The table holds calculated density, lattice parameter c and band gap. It covers 6 crystals of space group I4mm. The calculations used LDA+U in VASP 6.6.1. The mean atomic mass is not a calculated result. It follows from the formula.

```
crystal   density (g/cm³)   c (Å)  band gap (eV)  mean atomic mass (u)
WSiO5                 4.7   8.513            1.5                 41.70
TiWO5                 4.3   9.209            0.8                 44.53
SrLaAlO4              6.2  12.326            2.9                 45.36
HfWO5                 5.6   9.611            1.4                 63.19
WSnO5                 4.9   9.282            2.1                 54.65
SrCeAlO4              6.3  12.341            0.0                 45.53
```

As a rule, the density is higher where the lattice parameter c is larger. The rule is not strict. Not every pair fits. For TiWO5 the lattice parameter c is 9.209 Å and the density is 4.3 g/cm³. For WSiO5 they are 8.513 Å and 4.7 g/cm³. The density of TiWO5 is lower, although its lattice parameter c is larger. Of all entries, SrCeAlO4 has the largest lattice parameter c: 12.341 Å. At the other end is WSiO5, with 8.513 Å.